**Shear modulus, elastic constant C11, heat capacity at 300 K and Grüneisen parameter of crystals that contain sodium**

For 7 crystals that contain sodium, we collect here the shear modulus, elastic constant C11, heat capacity at 300 K and Grüneisen parameter as obtained from PBEsol calculations carried out in VASP 6.6.1.

```
crystal    structure  shear modulus (GPa)  C11 (GPa)  isobaric heat capacity at 300 K (J/(K·mol of atoms))  Grüneisen parameter at 300 K
BaNa2       P6_3/mmc                    6       17.6                                                 26.02                          1.06
NaReO4        I4_1/a                   13       49.4                                                 20.24                          1.58
NaMgSb        P4/nmm                   16       64.7                                                 24.53                          1.41
NaSbTe2         R-3m                   18       63.2                                                 25.16                          1.49
Cs2NaYF6       Fm-3m                   20       63.4                                                 23.95                          1.63
Rb2NaRhF6      Fm-3m                   25       90.5                                                 22.75                          1.53
NaNbO3           R-3                   41      205.5                                                 19.66                          1.27
```

A higher shear modulus generally goes along with a higher elastic constant C11 in this set. An example of an exception is provided by NaSbTe2 and NaMgSb. The shear modulus is higher for NaSbTe2 (18 GPa) than for NaMgSb (16 GPa), but the elastic constant C11 is lower for NaSbTe2, at 63.2 GPa against 64.7 GPa. Of all entries, NaNbO3 shows the highest shear modulus and BaNa2 the lowest.